# Densities of states near the Fermi level of crystals that contain antimony

Calculations with PBEsol+D3(BJ) in GPAW give the densities of states near the Fermi level of the 6 crystals that contain antimony shown in the table. These calculations start from structures relaxed with r2SCAN. The mean atomic mass column is derived from the formula of each crystal, not calculated.

```
crystal,structure,DOS within 0.2 eV of the Fermi level (states/eV per atom),mean atomic mass (u)
SbAs,R3m,0.1,98.34
In2SbAs,R3m,0.0,106.58
BiSbSe3,Immm,0.5,113.53
AuSn2Sb2,C222,0.5,135.58
InAuSb2,P3m1,0.6,138.83
BiSbTe3,Immm,0.7,142.71
```

The density of states near the Fermi level ranges from 0.0 states/eV per atom for In2SbAs to 0.7 states/eV per atom for BiSbTe3. Crystals with a higher density of states near the Fermi level tend to have a higher mean atomic mass as well. An exception: SbAs has a higher density of states near the Fermi level than In2SbAs (0.1 states/eV per atom and 0.0 states/eV per atom), but the mean atomic mass of SbAs, 98.34 u, is lower than that of In2SbAs, 106.58 u.